### Crystals that contain tin: elastic constant C33 and bulk modulus

The table lists elastic constant C33 and bulk modulus for 15 crystals that contain tin, calculated with PBE+D3(BJ) in CP2K. The calculations leave open whether every crystal here can be made. Some exist only on paper.

| crystal | structure | C33 (GPa) | bulk modulus (GPa) |
|---|---|---|---|
| SnO2 | rutile | 357.4 | 164 |
| CdSnBiP | R3m | 65.2 | 40 |
| ZnSnN2 | R3m | 231.5 | 128 |
| Sn2P | I4_1/amd | 110.3 | 63 |
| MgSnO3 | R-3 | 215.4 | 139 |
| RbSnIBr2 | P4/mmm | 46.6 | 20 |
| Sn3N4 | P6_3/m | 245.7 | 106 |
| ZnSnO3 | R32 | 225.9 | 151 |
| AuSn | NiAs type | 157.3 | 84 |
| CdSnSbP | R3m | 77.7 | 44 |
| CdSnAs2 | I-42d | 69.9 | 52 |
| RbKSn2O3 | R-3m | 56.6 | 30 |
| Sn2SeS3 | P3m1 | 33.6 | 38 |
| InSn | NiAs type | 61.2 | 43 |
| CdSnAsP | R3m | 89.4 | 52 |

In most cases a crystal with a higher bulk modulus also has a higher elastic constant C33. Compared with Sn3N4, MgSnO3 has the higher bulk modulus (139 GPa against 106 GPa), yet its elastic constant C33 of 215.4 GPa is lower than the 245.7 GPa of Sn3N4.